The bulk modulus and density of 8 crystals that contain hafnium were calculated with the unnamed code at the PBE level and are collected in the table.

```
crystal	structure	bulk modulus (GPa)	density (g/cm³)
ZrHfSi2S2	Imma	128.5	6.4
HfTiS4	P2_12_12	59.7	4.7
Hf2Mo5N7	C2/m	236.3	10.2
Hf4C3N	Pm-3m	243.4	12.8
HfAl3	I4/mmm	105.2	6.3
Hf3TiC2N2	P4mm	245.3	11.3
HfTiV2Zn12	I4/mmm	107.6	7.8
HfVN2	Pmmn	274.6	10.5
```

Of these crystals, Hf4C3N has the highest density, at 12.8 g/cm³, whilst HfTiS4 has the lowest density, at 4.7 g/cm³. On the whole, the bulk modulus is higher where the density is higher.

Not every pair fits. Hf4C3N has a density of 12.8 g/cm³ and HfVN2 one of 10.5 g/cm³, yet the bulk modulus of Hf4C3N (243.4 GPa) is lower than that of HfVN2 (274.6 GPa). The mean density is 11.2 g/cm³ for the 4 crystals that contain nitrogen and 6.3 g/cm³ for the others.